Calculated volume per atom and density of crystals that contain indium

Calculated values of the volume per atom and density are given below for 16 crystals that contain indium. They were obtained with PET-MAD-S 1.6, using UPET 0.3.1. No calculation enters the mean atomic mass, which is fixed by the formula of each crystal.

| crystal | structure | mean atomic mass (u) | volume per atom (Å³) | density (g/cm³) |
|---|---|---|---|---|
| Sc2InBN4 | P2/m | 34 | 12.86 | 4.382 |
| AlGaInBP4 | Pm | 43 | 19.13 | 3.757 |
| AlInCdO4 | R3m | 45 | 12.21 | 6.181 |
| GaInO3 | C2/m | 47 | 12.30 | 6.279 |
| Ga2InB3As2P4 | P1 | 47 | 17.24 | 4.497 |
| Al2In2AsP3 | Pmm2 | 56 | 23.58 | 3.975 |
| Mg2ZnIn | Imm2 | 57 | 20.57 | 4.617 |
| Ga2InCu3Se3S3 | P31m | 65 | 21.34 | 5.045 |
| In2S3 | Cc | 65 | 26.10 | 4.145 |
| In7AsP6 | Cm | 76 | 26.08 | 4.842 |
| Ga3InSb2P2 | Fmm2 | 79 | 25.67 | 5.089 |
| In4BSb2P3 | R3m | 81 | 26.31 | 5.090 |
| InAuN2 | R-3m | 85 | 12.58 | 11.216 |
| GaIn4Sb3P2 | Imm2 | 96 | 29.59 | 5.367 |
| In5Sb2As3 | Imm2 | 104 | 30.87 | 5.607 |
| GaInBi2 | P-4m2 | 151 | 35.21 | 7.103 |

- Crystals with a larger volume per atom tend to have a higher mean atomic mass as well.
- The tendency does not hold for Al2In2AsP3 and InAuN2. Here Al2In2AsP3 has the larger volume per atom (23.58 Å³, against 12.58 Å³ for InAuN2), but its mean atomic mass, 56 u, is lower than the 85 u found for InAuN2.
- A mean volume per atom of 28.11 Å³ is obtained for the 4 crystals that contain antimony, as compared with 19.93 Å³ for the others.

Some of these crystals exist only on paper, and calculations of this kind do not show which of them can be made.